**Data set: density of states near the Fermi level and maximum atomic spin moment of films that contain chromium**

The table below collects the density of states near the Fermi level and maximum atomic spin moment for 12 films that contain chromium. Every value comes from a PBE calculation carried out in SIESTA. The crystal structures used here had already been relaxed with PBEsol before these calculations were run.

| crystal | crystal structure | film | DOS within 0.2 eV of the Fermi level (states/eV per atom) | max. spin moment of an atom (μB) |
|---|---|---|---|---|
| CrFeSi2(001) | P2_1 | 13.5 Å | 0.757 | 1.9 |
| CrW2MoN4(010) | Cm | 4.2 Å | 0.616 | 1.1 |
| BaCr2As2(101) | I4/mmm | 3.8 Å | 0.290 | 3.8 |
| MnCrNiPd(110) | – | 8 Å, Cr at the surface | 1.071 | 3.6 |
| CrFeTe2(10-10) | P-3m1 | 6.9 Å | 0.889 | 3.3 |
| CrSb2(001) | Pnnm | 7.9 Å | 0.571 | 3.9 |
| TaCrO4(010) | Cmmm | 13.1 Å | 0.115 | 2.8 |
| CrPtTe4(10-10) | P-3m1 | 13.7 Å | 0.484 | 3.2 |
| Sr2CrO4(001) | I4/mmm | 6.3 Å | 0.416 | 1.7 |
| CrO2(100) | P4_2/mnm | 4.4 Å | 0.320 | 2.0 |
| MnCrTe2(10-10) | P-3m1 | 14.2 Å | 0.546 | 4.1 |
| Cr3Te2Se(11-20) | P-6m2 | 3.8 Å | 0.315 | 4.3 |

In this table, the density of states near the Fermi level and the maximum atomic spin moment show no clear relation to each other. Among the crystals listed, the largest maximum atomic spin moment belongs to Cr3Te2Se(11-20) (4.3 μB) and the smallest maximum atomic spin moment to CrW2MoN4(010) (1.1 μB). Taken together, the 4 crystals in the table that contain tellurium reach a mean maximum atomic spin moment of 3.7 μB, while the others average 2.6 μB.